Take 6 point defects in crystals that contain tin. Their gap between filled and empty levels, outward shift of the neighbours and maximum shift of a host atom, as listed below, were obtained from rev-vdW-DF2 calculations in CP2K 2026.2.

```
crystal,crystal structure,defect,gap between filled and empty levels (eV),mean outward shift of neighbours (Å),max. shift of a host atom (Å)
HfSnS4,P3m1,"Sn-on-Hf antisite, cell of 24 atoms",0.00,0.07,0.1
PtSn2Se5S,P3m1,"S-on-Sn antisite (site 2 of 2), cell of 36 atoms",0.00,-0.09,0.1
SnPbTeSe,R3m,"Sn vacancy, cell of 27 atoms",0.00,0.01,0.2
SnSb2Te4,R-3m,"Te vacancy (3-fold site), cell of 27 atoms",0.27,-0.10,0.2
PtSnS4,P2/m,"S vacancy (next to 2 Pt and 1 Sn), −2.25% biaxial strain in the (001) plane, cell of 23 atoms",0.32,0.05,0.2
Si3Sn3N8,Pm,"Si-on-Sn antisite (site 2 of 3), cell of 28 atoms",1.50,-0.26,0.4
```

Put the maximum shift of a host atom next to the gap between filled and empty levels. Where the maximum shift of a host atom is larger, the gap between filled and empty levels is mostly larger as well. Now split the table. 3 crystals contain sulfur. Their mean gap between filled and empty levels is 0.11 eV. The others average 0.59 eV.